# Calculated values for crystals of three elements, maximum zone-centre phonon frequency without LO shift, longitudinal speed of sound and elastic constant C11

This memo covers 9 crystals of three elements. Their maximum zone-centre phonon frequency without LO shift, longitudinal speed of sound and elastic constant C11 come from SevenNet-0 calculations run in SevenNet 0.13.0 and are given in the table that follows.

```
crystal	max. phonon at Γ, no LO shift (cm⁻¹)	longitudinal speed of sound (km/s)	C11 (GPa)
Ti4TeSe3 (P-6m2)	254.17	4.8	111.76
Co3Pd4Sn4 (P3m1)	210.04	4.0	158.94
CoNiRu2 (P-6m2)	297.92	5.4	303.81
Ba3SeO2 (P-3m1)	308.32	3.9	79.33
TiCo2Ag (P-6m2)	296.67	4.8	179.81
MnCuTe2 (R-3m)	170.10	3.7	93.53
Ga7As2P5 (R3m)	341.15	5.0	107.91
Ta3V2N5 (P-6m2)	567.32	5.7	437.05
TiCo6Mo (P4/mmm)	232.55	5.5	298.13
```

The longitudinal speed of sound spans a range from 3.7 km/s for MnCuTe2 up to 5.7 km/s for Ta3V2N5. The table shows a positive tendency between elastic constant C11 and longitudinal speed of sound. A higher elastic constant C11 mostly comes with a higher longitudinal speed of sound. When Co3Pd4Sn4 and Ga7As2P5 are compared, the tendency is reversed: Co3Pd4Sn4 has the higher elastic constant C11, 158.94 GPa against 107.91 GPa, yet its longitudinal speed of sound is lower, 4.0 km/s against 5.0 km/s.